Calculated density and formation energy for a set of crystals of space group Amm2

We report the density and formation energy of 16 crystals of space group Amm2. All values were obtained from HSE06 calculations performed with the unnamed plane-wave code.

```
crystal	density (g/cm³)	formation energy (eV/atom)
Ti2Pd3WGe3	9.872	-0.513
V2Co4Si3Ge	6.370	-0.178
AlWSeS3	5.409	-0.496
Hf3Ta5N8	14.847	-1.360
In3Ag5	9.377	-0.057
Al3NiCuRh	6.443	-0.598
ZrNbW2N2	12.046	-0.558
Ti2Al5Ag	4.407	-0.313
TiNbAl4	4.355	-0.459
Ta2WMoN4	14.044	-0.723
Hf2Co4Si3Ge	9.402	-0.529
Ti2TaPd3Ge3	9.688	-0.700
Ta2Co4Si3Ge	9.952	-0.240
ZrHfTiAlN	7.491	-1.038
Ga3AlN4	5.220	-0.745
W2SiGe3	11.679	-0.032
```

No consistent trend connects the density with the formation energy in the present data. For the 6 entries that contain aluminium, the mean density amounts to 5.554 g/cm³, as against 10.728 g/cm³ for the rest. The density ranges from 4.355 g/cm³ for TiNbAl4 to 14.847 g/cm³ for Hf3Ta5N8.